## Defect formation energy and outward shift of the neighbours in sulfur vacancies, calculated values

Each row gives one of 6 sulfur vacancies, with the defect formation energy and outward shift of the neighbours calculated with PBE+D3(BJ) in the unnamed plane-wave code.

| crystal | crystal structure | defect | defect formation energy (eV) | mean outward shift of neighbours (Å) |
|---|---|---|---|---|
| NbWSeS3 | P3m1 | S vacancy (site 1 of 3), cell of 23 atoms | 3.8 | -0.042 |
| Mo4Te3S5 | P3m1 | S vacancy (site 4 of 5), cell of 35 atoms | 3.6 | 0.032 |
| W3MoTe4S4 | Pm | S vacancy (site 4 of 4), cell of 23 atoms | 3.6 | -0.009 |
| Ga3InS4 | P3m1 | S vacancy (site 2 of 4), cell of 31 atoms | 3.2 | -0.152 |
| TiSnS4 | P-3m1 | S vacancy (next to 3 Sn), cell of 23 atoms | 1.7 | -0.113 |
| SiGe2SnSe4S4 | Pm | S vacancy (next to 1 Ge and 2 Si), cell of 23 atoms | 1.3 | 0.117 |

The S vacancy in NbWSeS3 has the highest defect formation energy in the table (3.8 eV). The lowest belongs to the S vacancy in SiGe2SnSe4S4 (1.3 eV). No clear link between the defect formation energy and the outward shift of the neighbours appears in these data. Each defect is neutral, and its energy is for atoms exchanged with the pure elements.